# Comparison of lattice parameter c, density, volume per atom and formation energy across crystals of space group C222_1

Listed below are 11 crystals of space group C222_1 with their lattice parameter c, density, volume per atom and formation energy. All values were computed with SevenNet-l3i5 using SevenNet.

| crystal | c (Å) | density (g/cm³) | volume per atom (Å³) | formation energy (eV/atom) |
|---|---|---|---|---|
| In3Sb2As | 6.4888 | 5.37 | 34.175 | -0.154 |
| LaSb3O9 | 8.0934 | 4.49 | 18.449 | -1.535 |
| Li2GaInO4 | 6.6039 | 4.23 | 12.874 | -1.848 |
| LaAs3O9 | 7.7842 | 3.99 | 16.246 | -1.658 |
| Al3SbAs2 | 5.9229 | 3.74 | 26.103 | -0.361 |
| AlGaInP3 | 5.6543 | 3.72 | 22.661 | -0.422 |
| SnSiO4 | 7.5932 | 3.33 | 17.492 | -2.035 |
| LaP3O9 | 7.5059 | 3.33 | 14.408 | -2.540 |
| Li2AlGaO4 | 6.3894 | 3.23 | 11.227 | -2.377 |
| SiGeO4 | 7.1375 | 2.96 | 15.392 | -2.192 |
| SiO2 | 8.3870 | 2.11 | 15.761 | -2.799 |

A higher formation energy generally goes with a higher density. The trend does not hold for AlGaInP3 against Li2GaInO4. Although AlGaInP3 has a higher formation energy, -0.422 eV/atom compared with -1.848 eV/atom, its density of 3.72 g/cm³ is lower than the 4.23 g/cm³ of Li2GaInO4. Averaged over the 3 crystals that contain silicon, the density is 2.80 g/cm³. The remaining crystals average 4.01 g/cm³.